This table collects PBEsol results for the net spin moments per atom of 9 crystals of space group Fm-3m. I performed the calculations with FLEUR. The structures used here had been relaxed beforehand with r2SCAN, a different method. The mean atomic mass is taken from the formula of each crystal and does not come from the computations.

| crystal | net moment per atom (μB) | mean atomic mass (u) |
|---|---|---|
| Ba2AlOsO6 | 0.275 | 59 |
| MnNi6Sn | 0.609 | 66 |
| HfVF6 | 0.375 | 43 |
| Sr2FeRuO6 | 0.640 | 43 |
| Fe7Ru | 2.159 | 61 |
| Fe7Co | 2.462 | 56 |
| Ba2GaOsO6 | 0.295 | 63 |
| Cs2NaVCl6 | 0.200 | 55 |
| Sr2NiWO6 | 0.200 | 51 |

Averaged over the 3 crystals that contain iron, the net spin moment per atom is 1.754 μB. The remaining crystals average 0.326 μB. Within this table, the mean atomic mass and the net spin moment per atom appear to be unrelated.